## A comparison of band gaps among crystals that contain sulfur

The following table summarises calculated band gaps for 15 crystals that contain sulfur, obtained with mBJ in VASP. Before these calculations, the structures were relaxed with a different method, PBEsol. The mean atomic mass given in the table is not a calculated result but follows directly from the chemical formula.

| crystal | structure | band gap (eV) | mean atomic mass (u) |
|---|---|---|---|
| Sn2SeS | R-3m | 0.00 | 87.1 |
| Sn3SeS2 | Immm | 0.00 | 83.2 |
| AgSbS2 | R-3 | 0.60 | 73.4 |
| OsSnS | Pmn2_1 | 0.69 | 113.7 |
| CsAgP2S6 | Imm2 | 1.66 | 49.5 |
| Zn3Hg2SeS4 | Imm2 | 1.72 | 80.5 |
| Zn4Te2SeS | P3m1 | 1.78 | 78.5 |
| GeSnSe3S | P1 | 2.12 | 76.7 |
| SO3 | R-3c | 2.87 | 20.0 |
| KLiS2 | P6_3/mmc | 2.88 | 27.5 |
| CdZnS2 | R3m | 2.94 | 60.5 |
| Cd4SiS6 | Cc | 3.00 | 60.9 |
| CdZnS2 | Cm | 3.02 | 60.5 |
| NaYS2 | R-3m | 3.24 | 44.0 |
| BeSO4 | I-4 | 10.24 | 17.5 |

The 4 crystals that contain tin have a mean band gap of 0.70 eV, while the mean for the remaining crystals is 3.09 eV. Sorting the crystals by mean atomic mass reveals a general tendency for the band gap to be smaller where the mean atomic mass is higher. Comparing CdZnS2 (Cm) with SO3 shows a departure from the tendency: CdZnS2 (Cm) has the higher mean atomic mass (60.5 u versus 20.0 u) but the larger band gap (3.02 eV versus 2.87 eV).